What follows is a table of band gap, formation energy and volume per atom for 18 crystals of space group Cm that contain phosphorus, computed with VASP at the r2SCAN level.

\begin{tabular}{lrrr}
\hline
crystal & band gap (eV) & formation energy (eV/atom) & volume per atom (Å³) \\
\hline
Ta2AsP & 0.00 & -0.817 & 16.6 \\
In4SbAsP2 & 0.00 & -0.307 & 28.7 \\
Hf5P3CN & 0.00 & -1.295 & 15.7 \\
WMoBiP3 & 0.00 & -0.090 & 17.0 \\
Ta3Nb3AsP5 & 0.00 & -0.993 & 16.1 \\
TaNbMo4P6 & 0.00 & -0.799 & 14.9 \\
In6Bi2Sb3P & 0.00 & -0.173 & 34.5 \\
GaIn5As5P & 0.29 & -0.392 & 27.0 \\
Al8In2Sb5P5 & 0.75 & -0.390 & 25.6 \\
BaSrP2O6 & 0.86 & -2.609 & 15.6 \\
AlGaIn3As3P2 & 0.87 & -0.442 & 24.9 \\
AlGa2In2As3P2 & 1.05 & -0.459 & 23.8 \\
AlGa2In3As2P4 & 1.15 & -0.441 & 23.7 \\
Ga2InAsP2 & 1.30 & -0.443 & 22.8 \\
Al6GaAs6P & 1.76 & -0.620 & 22.5 \\
Al5As4P & 1.79 & -0.652 & 22.4 \\
Al4AsP3 & 1.80 & -0.715 & 21.0 \\
Al3InAsP3 & 1.82 & -0.620 & 22.3 \\
\hline
\end{tabular}

Of all entries, In6Bi2Sb3P has the largest volume per atom, at 34.5 Å³, while TaNbMo4P6 has the smallest volume per atom, at 14.9 Å³. Across the table, crystals with a higher formation energy tend to have a larger volume per atom as well, although the trend is not strict. Set against AlGa2In2As3P2, WMoBiP3 breaks the pattern: with −0.090 eV/atom its formation energy is higher than the −0.459 eV/atom of AlGa2In2As3P2, but with 17.0 Å³ its volume per atom is smaller than the 23.8 Å³ of AlGa2In2As3P2. For the 3 crystals that contain antimony, the mean volume per atom comes to 29.6 Å³, against 20.4 Å³ for the other entries.